Listed below are 19 crystals of space group P2_1 that contain germanium with their lattice parameter b and lattice parameter a, each worked out in UPET with PET-OMat-S.

```
crystal	b (Å)	a (Å)
NiPdSiGe	4.44	4.55
MnPtSiGe	4.67	4.67
NiRuGe2	4.80	4.78
Ru2SiGe	4.81	4.80
CoReGe2	4.80	4.82
CoPdGe2	4.82	4.84
CoIrGe2	4.79	4.85
Re2SiGe	4.87	4.87
FeMoGe2	4.82	4.90
Mo2SiGe	4.94	4.93
PdPtSiGe	4.64	4.94
PdRuGe2	4.92	4.95
Pt2SiGe	4.70	4.95
PdIrGe2	4.98	4.97
PdMoGe2	4.95	4.99
NbMnGe2	5.02	5.02
PdWGe2	4.92	5.02
Zn2SiGeN4	5.15	5.40
ZrTiSiGe	5.23	6.85
```

Looking down the lattice parameter b column, the largest value belongs to ZrTiSiGe (5.23 Å) and the smallest to NiPdSiGe (4.44 Å). The lattice parameter b and the lattice parameter a mostly go up together in this table: a larger lattice parameter b usually comes with a larger lattice parameter a.

Not all crystals follow this pattern. The lattice parameter b is larger for Ru2SiGe (4.81 Å) than for PdPtSiGe (4.64 Å), whereas the lattice parameter a of Ru2SiGe (4.80 Å) is smaller than that of PdPtSiGe (4.94 Å). The 3 crystals that contain platinum have a mean lattice parameter b of 4.67 Å. The others average 4.89 Å.